### Oxygen vacancies: gap between filled and empty levels and defect formation energy

The table holds gap between filled and empty levels and defect formation energy for 13 oxygen vacancies. The values come from r2SCAN calculations run in VASP.

| crystal | crystal structure | defect | gap between filled and empty levels (eV) | defect formation energy (eV) |
|---|---|---|---|---|
| BeO | P4_2/mnm | O vacancy, cell of 31 atoms | 5.100 | 7.9 |
| Si3SnO8 | C2 | O vacancy (site 3 of 4), cell of 23 atoms | 4.474 | 3.8 |
| MgZnO2 | R-3m | O vacancy, cell of 27 atoms | 2.996 | 5.7 |
| MgZnAl2Ga2O8 | Imm2 | O vacancy (next to 2 Al, 1 Ga and 1 Mg), cell of 27 atoms | 2.849 | 6.6 |
| SiGe3O8 | P2/m | O vacancy (site 4 of 4), cell of 47 atoms | 2.797 | 5.0 |
| Mg2ZnO3 | P-3m1 | O vacancy (next to 3 Mg and 3 Zn), cell of 23 atoms | 2.433 | 5.8 |
| Mg2ZnCdO4 | Pmm2 | O vacancy (site 2 of 4), cell of 31 atoms | 2.390 | 5.5 |
| YScTa2O8 | P2 | O vacancy (next to 2 Ta and 1 Y), cell of 23 atoms | 1.486 | 6.4 |
| CdO | P4_2/mnm | O vacancy, cell of 31 atoms | 1.262 | 2.6 |
| Ba3Nb2ZnO9 | P-3m1 | O vacancy (next to 1 Nb and 1 Zn), cell of 29 atoms | 1.088 | 5.9 |
| K2O | antifluorite | O vacancy, cell of 47 atoms | 0.998 | 1.4 |
| ZrTi2GeO8 | Pm | O vacancy (site 7 of 8), cell of 23 atoms | 0.993 | 6.2 |
| LaTaO4 | P2_1/c | O vacancy (site 1 of 4), cell of 23 atoms | 0.765 | 6.5 |

In this table, defect formation energy and gap between filled and empty levels show no clear relation.

All defects here are neutral. Energies are given for atom exchange with the pure elements.